## Crystals of space group R-3c and their calculated volume per atom and formation energy

I ran PBE+U calculations in VASP 6.6.1 for 15 crystals of space group R-3c, and the table gives the resulting volume per atom and formation energy.

```json
[
  {"crystal": "VBO3", "volume per atom (Å³)": 9.41, "formation energy (eV/atom)": -2.73},
  {"crystal": "Ca3Ni2O6", "volume per atom (Å³)": 11.47, "formation energy (eV/atom)": -2.29},
  {"crystal": "Ca3ScCoO6", "volume per atom (Å³)": 11.82, "formation energy (eV/atom)": -3.05},
  {"crystal": "Ca3CrFeO6", "volume per atom (Å³)": 12.04, "formation energy (eV/atom)": -2.75},
  {"crystal": "Ca3FeRhO6", "volume per atom (Å³)": 12.15, "formation energy (eV/atom)": -2.49},
  {"crystal": "ScMnCd3O6", "volume per atom (Å³)": 12.52, "formation energy (eV/atom)": -1.90},
  {"crystal": "Ca4MnO6", "volume per atom (Å³)": 12.62, "formation energy (eV/atom)": -2.96},
  {"crystal": "VCd3AgO6", "volume per atom (Å³)": 13.46, "formation energy (eV/atom)": -1.40},
  {"crystal": "Sr3TiFeO6", "volume per atom (Å³)": 13.93, "formation energy (eV/atom)": -3.01},
  {"crystal": "Sr3MnPdO6", "volume per atom (Å³)": 14.13, "formation energy (eV/atom)": -2.43},
  {"crystal": "CaFe2B2O7", "volume per atom (Å³)": 14.60, "formation energy (eV/atom)": -2.52},
  {"crystal": "Sr3LaFeO6", "volume per atom (Å³)": 15.35, "formation energy (eV/atom)": -2.94},
  {"crystal": "Ba3ScFeO6", "volume per atom (Å³)": 15.85, "formation energy (eV/atom)": -2.96},
  {"crystal": "Ba3CrCdO6", "volume per atom (Å³)": 16.15, "formation energy (eV/atom)": -2.51},
  {"crystal": "EuAl7Cu3", "volume per atom (Å³)": 16.96, "formation energy (eV/atom)": -0.23}
]
```

Ca3ScCoO6 shows the lowest formation energy (−3.05 eV/atom), and EuAl7Cu3 the highest (−0.23 eV/atom). In this set of crystals, the formation energy and the volume per atom do not appear to be related in any clear way. For Ca3FeRhO6 the formation energy is −2.49 eV/atom, and for Ba3CrCdO6 it is −2.51 eV/atom, so the two are close. Their volumes per atom, however, are 12.15 Å³ and 16.15 Å³.